**Films that contain calcium compared by surface energy, mean nearest-neighbour distance, band gap and ionisation energy**

The table below lists the surface energy, mean nearest-neighbour distance, band gap and ionisation energy of 9 films that contain calcium, as calculated with PBEsol in the unnamed code.

| crystal | crystal structure | film | surface energy (J/m²) | mean nearest-neighbour distance (Å) | band gap (eV) | ionisation energy (eV) |
|---|---|---|---|---|---|---|
| CsCaBr3(10-10) | P6_3/mmc | 13.4 Å | 0.07 | 3.02 | 4.244 | 6.11 |
| SrCaSbI(110) | P4/mmm | 13.2 Å | 0.28 | 3.16 | 0.318 | 3.56 |
| CaCdGeP2(11-20) | P6_3mc | 4.0 Å | 0.63 | 2.43 | 0.551 | 4.42 |
| CaCu2S2(11-20) | P-3m1 | 15.4 Å | 0.68 | 2.38 | 1.198 | 3.98 |
| CaAgSb(010) | Pnma | 6.8 Å | 0.84 | 2.89 | 0.385 | 4.20 |
| CaF2(311) | fluorite | 11.4 Å | 1.00 | 2.23 | 5.864 | 7.31 |
| Ca2PN3(001) | Cmce | 16.8 Å | 1.21 | 1.88 | 2.690 | 4.25 |
| SrCa4O5(010) | C2/m | 6.8 Å | 1.41 | 2.23 | 2.274 | 3.59 |
| Ca2PtO4(100) | Pbam | 5.7 Å | 1.82 | 2.06 | 0.305 | 3.92 |

In general, a higher ionisation energy goes together with a larger band gap in this set, although the relation is not strict. CaAgSb(010) and SrCa4O5(010) illustrate that the relation is not strict: CaAgSb(010) has the higher ionisation energy of the two (4.20 eV against 3.59 eV), yet the smaller band gap (0.385 eV against 2.274 eV). A similar ionisation energy does not imply a similar band gap: CaAgSb(010) and Ca2PN3(001), at 4.20 eV and 4.25 eV, have band gap values of 0.385 eV and 2.690 eV. Of all entries, the band gap is largest for CaF2(311) and smallest for Ca2PtO4(100), the values being 5.864 eV and 0.305 eV respectively.